## Table of elastic constant C44 and shear modulus for crystals of four elements

The table lists elastic constant C44 and shear modulus for 18 crystals of four elements, calculated with SevenNet-l3i5 in SevenNet.

```
crystal       structure  C44 (GPa)  shear modulus (GPa)
Ga2In3Sb3As2        R3m      14.54                 15.3
NbMnGaCo          F-43m      29.84                 17.6
AlInBiP            P3m1      16.84                 18.6
CdFeCoPb           P4mm      19.13                 18.6
Ti2Co2NiSi4        P3m1      47.08                 32.6
Ca6SiSnO2        P4/mmm      38.00                 34.8
MgHfZn3O6           R3m      47.49                 48.2
Mn3CoNiPt          P4mm      82.04                 53.9
Ca2ZrPbO6        P4/mmm      49.70                 62.9
HfSnPb2O6           R3m      57.90                 63.9
Zr2SnPbO6        P4/mmm      49.37                 68.2
Nb3Co3Si2Ge         P-6     105.64                 72.0
MgAl4CdO8         F-43m     108.62                 75.0
Ti3Mo3Si2C4        P3m1      78.13                 77.8
Ti3V3Al2C4         P3m1      71.41                 79.9
Ba2GaSbO6        P4/mmm      93.56                 84.3
Ba3Hf2TaO9       P4/mmm      74.88                 87.3
Ca2TiMnO6         Fm-3m      87.58                 90.0
```

Where the shear modulus is higher, the elastic constant C44 is mostly higher as well. Against the trend, Ba3Hf2TaO9, although its shear modulus (87.3 GPa) is higher than that of Nb3Co3Si2Ge (72.0 GPa), has an elastic constant C44 of 74.88 GPa, which is lower than the 105.64 GPa of Nb3Co3Si2Ge. Averaged over the 9 crystals that contain oxygen, the shear modulus is 68.3 GPa. Over the others it is 42.9 GPa.